For 20 crystals that contain boron, the table gives band gaps as calculated with LAK in VASP 6.6.1. The crystal structures come from an earlier relaxation with rev-vdW-DF2. Unlike the other columns, the mean atomic mass comes from the formula alone.

| crystal | structure | mean atomic mass (u) | band gap (eV) |
|---|---|---|---|
| BN | P6_3/mmc | 12 | 4.2 |
| BN | Fmm2 | 12 | 4.1 |
| Al3B5N8 | C2 | 15 | 3.8 |
| ScB5N6 | Cm | 15 | 3.6 |
| AlB2N3 | C2/m | 15 | 3.6 |
| AlB5N6 | Cm | 14 | 3.3 |
| AlB5N6 | Amm2 | 14 | 3.0 |
| ScBN2 | P3m1 | 21 | 2.9 |
| AlBN2 | R32 | 16 | 2.3 |
| B2CO | P3m1 | 12 | 2.1 |
| GaB3As2N2 | Pmm2 | 35 | 0.6 |
| InBN2 | Pmm2 | 38 | 0.5 |
| InB3N4 | Pmm2 | 25 | 0.3 |
| B2AsN | P3m1 | 28 | 0.0 |
| B2AsN | P-3m1 | 28 | 0.0 |
| InB4As5 | R3m | 53 | 0.0 |
| Al3B3PN5 | Amm2 | 18 | 0.0 |
| Al3B3AsN5 | Amm2 | 22 | 0.0 |
| B2PN | P-3m1 | 17 | 0.0 |
| GaBAsN | P3m1 | 42 | 0.0 |

A larger band gap tends to go with a lower mean atomic mass. One exception is GaB3As2N2. Its band gap is larger than that of Al3B3PN5, 0.6 eV against 0.0 eV, but its mean atomic mass is higher, 35 u against 18 u. Al3B5N8 and B2CO also run against the tendency, since the band gap is larger for Al3B5N8 (3.8 eV against 2.1 eV) but the mean atomic mass of Al3B5N8 (15 u) is higher than that of B2CO (12 u). Averaged over the 6 crystals that contain arsenic, the band gap is 0.1 eV, against 2.4 eV for the others.